Calculated outward shift of the neighbours, maximum gap near the Fermi level, defect formation energy and maximum shift of a host atom for tellurium vacancies

Calculations with LDA in CP2K provide the outward shift of the neighbours, maximum gap near the Fermi level, defect formation energy and maximum shift of a host atom of 17 tellurium vacancies, which are given in the table below.

```
crystal	crystal structure	defect	mean outward shift of neighbours (Å)	max. gap near the Fermi level (eV)	defect formation energy (eV)	max. shift of a host atom (Å)
CdTe	I-4m2	Te vacancy, +0.75% biaxial strain in the (001) plane, cell of 31 atoms	-0.1	1.15	2.7	0.9
Al2TeSe	–	Te vacancy, sheet, cell of 35 atoms	-0.4	1.12	2.0	0.5
Cd4Te3Se	R3m	Te vacancy, −3% biaxial strain in the (111) plane, cell of 31 atoms	-0.4	1.06	1.7	0.8
Zn2TeSe	R3m	Te vacancy, +0.5% biaxial strain in the (0001) plane, cell of 27 atoms	-0.4	0.98	3.1	0.8
Cd2TeSe	P-4m2	Te vacancy, +2% biaxial strain in the (001) plane, cell of 31 atoms	-0.2	0.95	2.6	0.9
MgZn2Cd2Te5	R3m	Te vacancy (next to 1 Mg and 3 Zn), cell of 29 atoms	-0.3	0.94	3.4	1.0
MoTe2	–	Te vacancy, sheet, cell of 35 atoms	-0.1	0.85	2.6	0.2
ZnCdTe2	P3m1	Te vacancy (next to 1 Cd and 3 Zn), cell of 35 atoms	-0.2	0.71	3.0	1.8
Cd5Te4Se	R3m	Te vacancy (site 3 of 4), cell of 29 atoms	-0.4	0.44	2.6	0.9
Bi3SbTe6	–	Te vacancy (site 5 of 6), sheet, cell of 19 atoms	-0.1	0.40	1.3	0.2
BiSb5Te6Se3	Cm	Te vacancy (site 5 of 6), cell of 44 atoms	-0.1	0.38	1.6	0.2
As2Te3	C2/m	Te vacancy (site 1 of 3), cell of 29 atoms	0.1	0.28	1.6	0.1
BiSb3Te6	R3m	Te vacancy (site 6 of 6), cell of 29 atoms	-0.1	0.28	1.8	0.4
BiSbTe2Se	R3m	Te vacancy (site 2 of 4), cell of 29 atoms	-0.1	0.27	1.6	0.2
GeBiSbTe4	R3m	Te vacancy (next to 3 Ge and 3 Sb), cell of 27 atoms	-0.1	0.25	2.2	0.2
BiSb3Te4Se2	Cm	Te vacancy (site 1 of 4), cell of 29 atoms	-0.1	0.21	1.5	0.3
Cd3Hg3Te4Se2	Cm	Te vacancy (next to 3 Cd and 1 Hg), cell of 23 atoms	-0.2	0.20	2.0	1.6
```

The defect formation energy is highest for the Te vacancy in MgZn2Cd2Te5, at 3.4 eV, and lowest for the Te vacancy in Bi3SbTe6, at 1.3 eV. As the maximum shift of a host atom increases, the defect formation energy mostly increases too. The Te vacancy in Cd4Te3Se and the Te vacancy in MoTe2 form an exception: with maximum shift of a host atom values of 0.8 Å and 0.2 Å, the defect formation energy of the Te vacancy in Cd4Te3Se (1.7 eV) is lower than that of the Te vacancy in MoTe2 (2.6 eV). For the 3 crystals that contain zinc, the defect formation energy averages 3.2 eV, against 2.0 eV for the other crystals. The defects are neutral, and their energies refer to atoms exchanged with the pure elements.